For this report, the density and volume per atom of 12 crystals of space group R3c were calculated with PET-OMAD-S using UPET, and the results are collected in the following table. The mean atomic mass in the table is not a result of the calculations, since it follows directly from the chemical formula.

| crystal | density (g/cm³) | mean atomic mass (u) | volume per atom (Å³) |
|---|---|---|---|
| TiZnO3 | 5.257 | 32.2 | 10.19 |
| AlInO3 | 6.169 | 38.0 | 10.22 |
| LiNbS3 | 3.464 | 39.2 | 18.79 |
| ScInO3 | 5.672 | 41.6 | 12.17 |
| ZnSnO3 | 6.830 | 46.4 | 11.28 |
| AlInS3 | 4.101 | 47.6 | 19.27 |
| NaSbS3 | 3.561 | 48.2 | 22.47 |
| MgSiSe3 | 4.591 | 57.9 | 20.93 |
| MgGeSe3 | 4.962 | 66.8 | 22.34 |
| RuBiO3 | 10.116 | 71.6 | 11.76 |
| AlInSe3 | 5.551 | 75.7 | 22.66 |
| Ag3AsSe3 | 6.783 | 90.8 | 22.22 |

Of all the crystals in the table, AlInSe3 has the largest volume per atom at 22.66 Å³, while TiZnO3 has the smallest volume per atom at 10.19 Å³. The volume per atom and the mean atomic mass appear to be linked, since a larger volume per atom generally comes with a higher mean atomic mass in this set. AlInS3 does not follow this trend, however: its volume per atom is larger than that of RuBiO3 (19.27 Å³ against 11.76 Å³), yet its mean atomic mass, 47.6 u, is lower than the 71.6 u of RuBiO3. Although the volume per atom of NaSbS3 (22.47 Å³) is almost equal to that of AlInSe3 (22.66 Å³), the two crystals differ clearly in mean atomic mass, with 48.2 u and 75.7 u. In the series AlInO3 10.22 Å³, AlInS3 19.27 Å³, AlInSe3 22.66 Å³, only one element changes as it moves down a group of the periodic table, and the volume per atom rises at each step. Taking only the 5 crystals that contain oxygen, the mean volume per atom is 11.12 Å³, while for the remaining crystals it is 21.24 Å³.